For 9 single layers, the band gap, electron affinity and ionisation energy were calculated with WC, using GPAW 26.7.0. The results are given in the following table. The crystal structures had been relaxed beforehand with r2SCAN.

| crystal | band gap (eV) | electron affinity (eV) | ionisation energy (eV) |
|---|---|---|---|
| Cd2PbBr6 | 3.22 | 3.70 | 6.919 |
| AlTe | 1.87 | 3.21 | 5.082 |
| SiAs | 1.82 | 3.54 | 5.358 |
| Al2TeSe | 1.79 | 3.48 | 5.270 |
| W2MoTe4Se2 | 1.13 | 3.81 | 4.935 |
| ZrHfS4 | 1.06 | 5.38 | 6.445 |
| ZrSn2S6 | 0.93 | 5.73 | 6.655 |
| ZrSn2Se6 | 0.28 | 5.65 | 5.922 |
| Sc2Sn2S5 | 0.20 | 5.49 | 5.692 |

Crystals with a larger electron affinity generally had a smaller band gap. A comparison of Cd2PbBr6 and Al2TeSe gave a contrary result: Cd2PbBr6 had a larger electron affinity (3.70 eV, against 3.48 eV for Al2TeSe), but its band gap was larger (3.22 eV, against 1.79 eV).